The table lists the work function and density of states near the Fermi level of 9 films with (110) faces, calculated with PBE+SOC in SIESTA. The structures used here were first relaxed with PBEsol.

| crystal | crystal structure | film | work function (eV) | DOS within 0.2 eV of the Fermi level (states/eV per atom) |
|---|---|---|---|---|
| NaPb(110) | P4/mmm | 4.8 Å | 2.6 | 0.533 |
| HfTiRu2(110) | – | 9 Å, Ti at the surface | 4.0 | 0.737 |
| TiBe2Ni3(110) | – | 11 Å, Ti at the surface | 2.6 | 0.716 |
| ZnBe2Ni3(110) | – | 11 Å, Zn at the surface | 3.9 | 0.305 |
| HfAlRu2(110) | – | 9 Å, Al at the surface | 4.4 | 0.534 |
| Be2GaNi3(110) | – | 11 Å, Ga at the surface | 4.0 | 0.372 |
| BeNi(110) | – | 11 Å, Be at the surface | 5.1 | 0.417 |
| ZrHfRu2(110) | – | 9 Å, Zr at the surface | 3.8 | 0.716 |
| HfRu(110) | – | 9 Å, Hf at the surface | 4.0 | 0.594 |

The work function and the density of states near the Fermi level show no consistent connection here. ZnBe2Ni3(110) sits at the bottom in density of states near the Fermi level with 0.305 states/eV per atom. HfTiRu2(110) sits at the top with 0.737 states/eV per atom. Mean density of states near the Fermi level: 0.645 states/eV per atom for the 4 crystals that contain ruthenium, 0.469 states/eV per atom for the rest.